# Densities of states near the Fermi level of crystals that contain tin

Below are the densities of states near the Fermi level of 16 crystals that contain tin. The values come from LDA (VWN) calculations done in FLEUR, not from measurement. All structures were first relaxed with PBE+D3(BJ) and then used as they were. The mean atomic mass is not a result of the calculations. It follows directly from the formula.

```
crystal           DOS within 0.2 eV of the Fermi level (states/eV per atom)  mean atomic mass (u)
SnTeSe (P6_3mc)                                                       0.593                 108.4
TiSnSe2S2 (P3m1)                                                      0.567                  64.8
TaSnSe4 (P-6m2)                                                       0.538                 102.6
SnTeSe (P3m1)                                                         0.526                 108.4
NbSnSe2S2 (P3m1)                                                      0.522                  72.3
SnSbF (P-6m2)                                                         0.490                  86.5
Pt2SnTe6 (P-3m1)                                                      0.489                 141.6
ZrSnTe4 (P2/m)                                                        0.473                 120.1
VSnSe4 (P-3m1)                                                        0.457                  80.9
Sn2Se3S (P3m1)                                                        0.423                  84.4
ReSnS4 (P-6m2)                                                        0.381                  72.2
PtSnTe4 (P2/m)                                                        0.380                 137.4
HfSnTe4 (P-3m1)                                                       0.376                 134.6
TiSnSe4 (P2/m)                                                        0.313                  80.4
ZnSnN2 (P-6m2)                                                        0.267                  53.0
ZrSnSe4 (P2/m)                                                        0.265                  87.6
```

SnTeSe (P6_3mc) has the highest density of states near the Fermi level in the table, 0.593 states/eV per atom, and ZrSnSe4 the lowest, 0.265 states/eV per atom. No clear tendency links the mean atomic mass to the density of states near the Fermi level in this table. SnSbF and ZrSnSe4 have nearly the same mean atomic mass (86.5 u and 87.6 u), but clearly different density of states near the Fermi level: 0.490 states/eV per atom against 0.265 states/eV per atom.